Films that contain silicon: minimum direct gap, ionisation energy and electron affinity

Calculations with LDA in GPAW gave the minimum direct gap, ionisation energy and electron affinity shown here for 11 films that contain silicon. Lattice parameters and atomic positions come from an earlier relaxation with r2SCAN.

| crystal | crystal structure | film | minimum direct gap (eV) | ionisation energy (eV) | electron affinity (eV) |
|---|---|---|---|---|---|
| Si2Sn(100) | I-4m2 | 8.2 Å, H-capped | 0.7 | 4.597 | 3.851 |
| Si3Ge(010) | Pmc2_1 | 6.7 Å, H-capped | 1.0 | 4.699 | 3.728 |
| SiGe5(010) | Imm2 | 12.1 Å, H-capped | 1.0 | 4.319 | 3.586 |
| SiGe(110) | zinc blende | 9.9 Å, H-capped | 1.1 | 4.486 | 3.403 |
| Si3Sn(001) | Cmcm | 8.0 Å, H-capped | 1.1 | 4.802 | 3.707 |
| Si4SnC(100) | Imm2 | 3.6 Å | 1.2 | 5.056 | 4.040 |
| Mg2Si(111) | antifluorite | 14.6 Å | 1.2 | 3.482 | 3.087 |
| Si2Ge(11-20) | P3m1 | 7.8 Å, H-capped | 1.2 | 4.621 | 3.395 |
| SiGeO4(010) | Cmmm | 9.2 Å | 2.0 | 7.717 | 5.723 |
| SiC(10-10) | wurtzite | 8.0 Å, H-capped | 3.1 | 5.112 | 2.266 |
| SiO2(0001) | P3_221 | 10.9 Å | 4.0 | 8.365 | 4.436 |

The table shows a tendency for the minimum direct gap to be larger in crystals whose ionisation energy is higher. The tendency does not hold in every case. Compare Si3Ge(010) and Mg2Si(111): the former has the higher ionisation energy (4.699 eV against 3.482 eV), but its minimum direct gap is smaller (1.0 eV against 1.2 eV). Si4SnC(100) and SiC(10-10) have nearly the same ionisation energy (5.056 eV and 5.112 eV), but their minimum direct gap differs clearly: 1.2 eV and 3.1 eV. The largest minimum direct gap in the table belongs to SiO2(0001) (4.0 eV), the smallest minimum direct gap to Si2Sn(100) (0.7 eV).